For each of 13 films that contain oxygen, the table gives the electron affinity, minimum direct gap and ionisation energy as calculated with revPBE in SIESTA. Before the calculations reported here, each structure was relaxed using PBEsol.

```
crystal,crystal structure,film,electron affinity (eV),minimum direct gap (eV),ionisation energy (eV)
ZrTiO4(100),C2/m,10.1 Å,3.545,2.1,5.5
MgSiO3(001),C2/m,5.5 Å,3.269,2.9,6.2
HfTiO4(010),P2_12_12,7.6 Å,3.518,2.7,6.2
InHO2(100),Pmn2_1,6.6 Å,4.622,1.9,6.5
SiGeO4(001),P-42_1m,16.7 Å,5.185,0.9,6.1
Ga2O3(100),C2/m,17.9 Å,4.532,2.3,6.9
InCuO2(11-20),R-3m,5.0 Å,3.867,0.4,4.3
Na2LiN3O6(010),Imm2,5.1 Å,2.410,2.5,4.8
HfO2(100),P4_2/nmc,7.1 Å,1.694,3.9,5.5
HfSiO4(110),I4_1/amd,11.6 Å,2.938,4.7,7.6
La2MgTiO6(010),P2_1/c,8.4 Å,2.533,3.1,5.6
CdTiO3(10-11),R-3,8.7 Å,2.933,2.8,5.7
LuYO3(11-20),P3m1,5.4 Å,0.796,2.8,3.4
```

Of the crystals listed, HfSiO4(110) has the largest minimum direct gap (4.7 eV) and InCuO2(11-20) the smallest (0.4 eV). Crystals with a larger minimum direct gap tend to have a smaller electron affinity. Counter to this, HfSiO4(110) combines a larger minimum direct gap than LuYO3(11-20) (4.7 eV against 2.8 eV) with a larger electron affinity (2.938 eV against 0.796 eV). Averaged over the 3 crystals that contain hafnium, the minimum direct gap is 3.8 eV. The average over the others is 2.2 eV.